### Films with (11-20) faces: electron affinity, mean nearest-neighbour distance, ionisation energy and surface energy

Using VASP with PBEsol, the electron affinity, mean nearest-neighbour distance, ionisation energy and surface energy were calculated for 9 films with (11-20) faces. The table shows the results.

```
crystal,crystal structure,film,electron affinity (eV),mean nearest-neighbour distance (Å),ionisation energy (eV),surface energy (J/m²)
TlSbPBr(11-20),R3m,7.9 Å,3.2,2.72,4.2,0.22
AgAuI2(11-20),R3m,4.6 Å,3.4,2.67,5.0,0.09
AlSb(11-20),wurtzite,6.5 Å,4.6,2.65,5.1,0.60
CdHgSeS(11-20),R3m,8.5 Å,4.6,2.51,5.6,0.27
Al2GaSbAs2(11-20),P3m1,6.2 Å,5.0,2.49,5.1,0.69
ZnCdHgS3(11-20),P3m1,8.0 Å,4.4,2.38,5.9,0.32
MgZnSeS(11-20),P3m1,8.0 Å,3.5,2.36,6.1,0.45
Zn2SeS(11-20),R3m,3.9 Å,3.3,2.28,5.9,0.36
CdO(11-20),wurtzite,5.5 Å,5.0,2.13,5.9,0.87
```

A higher ionisation energy mostly goes with a smaller mean nearest-neighbour distance in this table. MgZnSeS(11-20) goes against this tendency. Its ionisation energy is higher than that of CdO(11-20) (6.1 eV against 5.9 eV), yet its mean nearest-neighbour distance, 2.36 Å, is larger than the 2.13 Å of CdO(11-20). The 3 crystals that contain antimony have a mean ionisation energy of 4.8 eV. For the others, the mean is 5.7 eV. For the ionisation energy, the extremes are MgZnSeS(11-20) at 6.1 eV and TlSbPBr(11-20) at 4.2 eV.